### A table of maximum atomic spin moment, mean nearest-neighbour distance and formation energy for crystals that contain europium

For 16 crystals that contain europium, the maximum atomic spin moment, mean nearest-neighbour distance and formation energy were computed with PBEsol in VASP 6.6.1, and the results appear in the table. No calculation was needed for the mean atomic mass, which followed from each formula.

```
crystal    structure  max. spin moment of an atom (μB)  mean nearest-neighbour distance (Å)  mean atomic mass (u)  formation energy (eV/atom)
KEuPt2As2      P-3m1                             6.399                               2.7263                 121.8                      -0.749
SrEuTi2O6     P4/mmm                             6.455                               2.1001                  43.1                      -3.296
SrEuTi2O6      I-42m                             6.430                               2.0730                  43.1                      -3.305
EuSiN2          P3m1                             6.521                               1.8765                  52.0                      -0.809
SrEuVO4         I4mm                             6.416                               2.0680                  50.6                      -2.944
KEuAg5Pd5       Cmm2                             6.485                               2.7896                 105.2                      -0.159
EuTi2PbO6     P4/mmm                             6.447                               2.1017                  55.1                      -2.857
EuNb2O6       P4/mmm                             6.416                               2.0378                  48.2                      -2.986
Eu2AlPd2        Fdd2                             6.535                               2.7409                 108.7                      -0.755
EuH2            Pnma                             6.580                               2.3449                  51.3                      -0.661
EuLuV2Se8      I-4m2                             6.351                               2.3568                  88.4                      -0.884
EuCdCuPd       F-43m                             6.441                               2.9184                 108.6                      -0.282
EuZnSi          Immm                             6.499                               2.6454                  81.8                      -0.553
CaEuTi2O6     P4/mmm                             6.464                               2.0878                  38.4                      -3.259
EuSnN2          P3m1                             6.330                               2.1462                  74.7                      -0.470
EuSnSO2       P4/mmm                             6.547                               2.3119                  66.9                      -1.700
```

No crystal in the table exceeded the maximum atomic spin moment of EuH2, which came to 6.580 μB, and none fell below the 6.330 μB of EuSnN2. No clear link between the mean nearest-neighbour distance and the maximum atomic spin moment emerged from these values.